All values below are calculated results, not measurements: lattice parameter c, mean nearest-neighbour distance and density of states near the Fermi level of 9 crystals of space group P-6m2 that contain phosphorus, obtained with PBEsol using ABINIT.

```
crystal  c (Å)  mean nearest-neighbour distance (Å)  DOS within 0.2 eV of the Fermi level (states/eV per atom)
Mo2AsP   6.524                                 2.46                                                        0.4
TaNbP2   6.637                                 2.52                                                        0.2
Ta2AsP   6.783                                 2.54                                                        0.1
Mo2SbP   6.958                                 2.52                                                        0.6
Mo2P3    8.234                                 2.31                                                        0.2
W2P3     8.259                                 2.32                                                        0.2
GaSb2P3  8.375                                 2.60                                                        0.4
V4P2O    8.378                                 2.08                                                        1.2
TlSb2P3  8.609                                 2.55                                                        0.6
```

There is no discernible trend of mean nearest-neighbour distance with density of states near the Fermi level among these entries.